**Crystals of three elements: minimum direct gaps**

This table covers 17 crystals of three elements. It shows minimum direct gaps. These were computed with PBE0, using VASP 6.6.1. The atomic positions and cells were first relaxed with PBE. Note on the mass column: it is taken from the formula, not from the calculations.

| crystal | structure | mean atomic mass (u) | minimum direct gap (eV) |
|---|---|---|---|
| YAlN2 | P3m1 | 35.98 | 4.298 |
| ZrHf3O8 | P-43m | 62.89 | 6.746 |
| SnSiO4 | Cmmm | 35.13 | 4.343 |
| SnPbO3 | cubic perovskite | 74.78 | 4.384 |
| Si6SnPb | R3m | 61.80 | 0.602 |
| YTaO4 | P2/c | 55.64 | 6.788 |
| PbTiO3 | cubic perovskite | 60.61 | 3.487 |
| ScInN2 | P4/mmm | 46.95 | 2.442 |
| SbAsO4 | Pnna | 43.45 | 4.226 |
| Mg2Hf3O8 | P6_3mc | 54.77 | 6.906 |
| TiSiO4 | Pnc2 | 23.32 | 5.092 |
| AlCuO2 | P6_3/mmc | 30.63 | 4.782 |
| TiGeO4 | Cmmm | 30.75 | 3.510 |
| SiGeO4 | P2_1/c | 27.45 | 5.365 |
| YAlO3 | R-3c | 32.78 | 7.589 |
| AlIn2N3 | P3m1 | 49.77 | 1.838 |
| SnSiO4 | I4_1md | 35.13 | 4.686 |

There is no clear link between minimum direct gap and mean atomic mass in these data. Compare SnSiO4 (Cmmm) and SnPbO3. The minimum direct gap is almost equal (4.343 eV, 4.384 eV). The mean atomic mass is not (35.13 u, 74.78 u). 13 crystals here contain oxygen. Their mean minimum direct gap is 5.223 eV. For the others, it is 2.295 eV.